**Crystals that contain cobalt: computed shear modulus, minimum optical phonon frequency and bulk modulus**

Calculated values of the shear modulus, minimum optical phonon frequency and bulk modulus are reported for 11 crystals that contain cobalt. All calculations were performed with UPET at the PET-OMat-S level.

```
crystal,shear modulus (GPa),min. optical phonon at Γ (cm⁻¹),bulk modulus (GPa)
FeCo2Si (Heusler),66.03,210.8,185
CoNi6Pt (Pmm2),77.00,119.8,203
CoCuAs4 (P-1),38.18,74.5,90
Co2NiPtGe8 (C2/m),26.95,61.4,119
CoPd2PtSi4 (Pm),65.37,78.6,160
CoNiRu2 (R-3m),126.64,95.9,224
NbAl6Co (C2/m),63.06,80.2,122
CoNi5Si2Ge (Amm2),76.54,134.2,190
Co3MoSi3Ge (R3),79.52,115.6,171
Ta3Co3RuGe (R3),35.02,76.0,196
ScTaMnCo (P4mm),70.34,105.3,153
```

With 210.8 cm⁻¹, the minimum optical phonon frequency of FeCo2Si is the highest in the set. The lowest minimum optical phonon frequency, 61.4 cm⁻¹, is calculated for Co2NiPtGe8. As a general tendency, crystals whose minimum optical phonon frequency is higher also have a higher shear modulus. This tendency is not followed by FeCo2Si and CoNiRu2. Although the minimum optical phonon frequency of FeCo2Si is higher (210.8 cm⁻¹ against 95.9 cm⁻¹), its shear modulus of 66.03 GPa is lower than the 126.64 GPa of CoNiRu2.